For 10 crystals that contain selenium, the table gives shear modulus and density. The values come from PET-OMat-S+D3(BJ) calculations that I run in UPET.

| crystal | shear modulus (GPa) | density (g/cm³) |
|---|---|---|
| K2Na2H4Se3S (Cm) | 5.92 | 2.57 |
| GaIn3Se2S2 (Pm) | 15.97 | 4.99 |
| ZrSn3Se5S3 (Pm) | 18.19 | 5.33 |
| Cd5TeSe4 (I-4m2) | 13.74 | 5.60 |
| Hf2Sn2Se5S3 (Cm) | 21.20 | 6.23 |
| As2Te2Se (R-3m) | 23.61 | 6.25 |
| W2Mo2SeS7 (Cm) | 37.47 | 6.69 |
| Mo2TeSe3 (Cm) | 34.24 | 7.34 |
| FeSe2 (Pnnm) | 99.86 | 7.37 |
| W4TeSe7 (Cm) | 35.12 | 9.50 |

As a rule, though not a strict one, a crystal with a higher density also has a higher shear modulus. Cd5TeSe4 and GaIn3Se2S2 go against this: Cd5TeSe4 has the higher density (5.60 g/cm³ against 4.99 g/cm³), yet its shear modulus is lower, 13.74 GPa against 15.97 GPa. The density is highest for W4TeSe7, at 9.50 g/cm³, and lowest for K2Na2H4Se3S, at 2.57 g/cm³.